For 8 crystals that contain gallium, we calculated the effective electron mass and band gap with LDA as implemented in VASP. LDA usually gives band gaps that are smaller than those measured.

```
crystal,structure,electron mass (mₑ),band gap (eV)
Sc3GaO6,R3,1.8,4.30
La2AlGaO6,P4/mmm,0.5,3.39
AlGaBN3,P3m1,0.4,2.87
Ga3InO6,R3,0.2,2.38
GaIn3O6,R3,0.2,1.53
Ga7AsP6,R3m,0.3,1.17
Al3Ga2Sb5,R3m,0.1,0.56
GaInCd3GeO8,Cm,0.2,0.45
```

- On the whole, the effective electron mass and the band gap rise together, with a larger effective electron mass mostly matching a larger band gap.
- The tendency does not hold for Ga7AsP6 and Ga3InO6. Although Ga7AsP6 has a larger effective electron mass, 0.3 mₑ compared with 0.2 mₑ, its band gap of 1.17 eV is smaller than the 2.38 eV of Ga3InO6.
- The largest band gap in the table belongs to Sc3GaO6, at 4.30 eV, and the smallest band gap to GaInCd3GeO8, at 0.45 eV.